Maximum atomic spin moment, maximum shift of a host atom and density of states near the Fermi level across a set of point defects in crystals that contain iron

This table collects calculated values for 10 point defects in crystals that contain iron. The properties shown are maximum atomic spin moment, maximum shift of a host atom and density of states near the Fermi level, and every value comes from PBE calculations in VASP 6.6.1.

```
crystal   crystal structure                                                 defect  max. spin moment of an atom (μB)  max. shift of a host atom (Å)  DOS within 0.4 eV of the Fermi level (states/eV per atom)
Fe6NiPt              P4/mmm  Fe vacancy (next to 10 Fe and 4 Pt), cell of 31 atoms                             2.856                           0.05                                                       0.98
Fe3N                 P6_322                       C interstitial, cell of 25 atoms                             2.149                           0.08                                                       0.91
ZrFe2           cubic Laves                    Fe-on-Zr antisite, cell of 24 atoms                             2.822                           0.13                                                       0.89
Fe2Co3               I4/mmm     Fe-on-Co antisite (14-fold site), cell of 25 atoms                             2.725                           0.02                                                       0.78
CaFe2As2             I4/mmm                           Fe vacancy, cell of 24 atoms                             0.072                           0.16                                                       0.73
LuVFeO4                 R3m                           Fe vacancy, cell of 27 atoms                             3.648                           0.25                                                       0.63
Fe4O3F5                Amm2              O vacancy (site 3 of 3), cell of 23 atoms                             3.636                           0.52                                                       0.50
FeSi2                P4/mmm                       B interstitial, cell of 25 atoms                             0.205                           0.19                                                       0.44
MgFeO2                 R-3m                       O interstitial, cell of 29 atoms                             3.674                           0.46                                                       0.33
CdFeO2                 R-3m                    Cd-on-Fe antisite, cell of 28 atoms                             3.656                           0.34                                                       0.32
```

Of all the crystals in the table, the O vacancy in Fe4O3F5 has the largest maximum shift of a host atom, at 0.52 Å, and the Fe-on-Co antisite in Fe2Co3 has the smallest maximum shift of a host atom, at 0.02 Å. As a rule, crystals with a larger maximum shift of a host atom have a lower density of states near the Fermi level, though the rule does not hold in every case. The C interstitial in Fe3N does not follow this pattern. Its maximum shift of a host atom of 0.08 Å is larger than the 0.02 Å of the Fe-on-Co antisite in Fe2Co3, yet its density of states near the Fermi level, 0.91 states/eV per atom, is higher than that of the Fe-on-Co antisite in Fe2Co3 (0.78 states/eV per atom).